Computed band gaps for crystals that contain barium

Computed with LAK (VASP): band gaps for 10 crystals that contain barium. Geometries come from an earlier relaxation with PBE. The mean atomic mass needs no calculation, just the formula. Calculations like these don't show whether all of these crystals can be made, and some exist only on paper.

| crystal | structure | band gap (eV) | mean atomic mass (u) |
|---|---|---|---|
| BaCr2Bi2O | P4/mmm | 0.00 | 112.5 |
| BaCrSb2 | I4/mmm | 0.00 | 108.2 |
| Ba3HfO5 | I4/mcm | 3.19 | 74.5 |
| BaZrO3 | cubic perovskite | 3.80 | 55.3 |
| Ba2ZrTiO6 | P4/mmm | 2.28 | 51.0 |
| BaSrNb2O6 | P4/mmm | 0.00 | 50.7 |
| BaSrZr2O6 | P4/mmm | 3.87 | 50.3 |
| Ba3Ti2RuO9 | P4/mmm | 0.00 | 50.2 |
| Ba3ZrTi2O9 | Cmmm | 2.55 | 49.5 |
| BaTiO3 | C222_1 | 2.74 | 46.6 |

In this set, the mean atomic mass shows no clear trend with the band gap. The band gap averages 3.12 eV over the 4 crystals that contain zirconium and 0.99 eV over the rest.